**Crystals that contain aluminium and their computed elastic constant C11 and shear modulus**

For 12 crystals that contain aluminium, the following table gives the elastic constant C11 and shear modulus. These values come from calculations with PET-OMAD-S, carried out in UPET.

| crystal | structure | C11 (GPa) | shear modulus (GPa) |
|---|---|---|---|
| Al2Cu5Ag | R-3m | 222.69 | 28.0 |
| Al2Ga3BN6 | P3m1 | 287.89 | 73.5 |
| Zr5Al2C3 | R-3m | 251.81 | 84.0 |
| Al2W5Mo | P-4m2 | 481.41 | 130.4 |
| Ti5NbAl2C4 | P3m1 | 317.39 | 114.8 |
| LiAl2Rh | Heusler | 147.91 | 55.7 |
| Y2AlGa2N5 | I-4m2 | 267.06 | 37.7 |
| Ga3AlAs4 | P-4m2 | 121.10 | 36.8 |
| AlAgHg2Se4 | I-42m | 68.10 | 15.9 |
| AlIn4BP6 | P3m1 | 101.09 | 28.5 |
| Al2CdPt | P-3m1 | 97.76 | 21.8 |
| AlGa5Bi6 | P3m1 | 64.02 | 17.6 |

A general trend links the two properties, in that a higher shear modulus usually comes with a higher elastic constant C11. A counterexample is provided by Ga3AlAs4, whose shear modulus of 36.8 GPa is higher than the 28.0 GPa of Al2Cu5Ag, while its elastic constant C11 (121.10 GPa) is nevertheless lower than the 222.69 GPa of Al2Cu5Ag. Of all the crystals in the table, Al2W5Mo has the highest shear modulus, at 130.4 GPa, whereas AlAgHg2Se4 has the lowest shear modulus, at 15.9 GPa.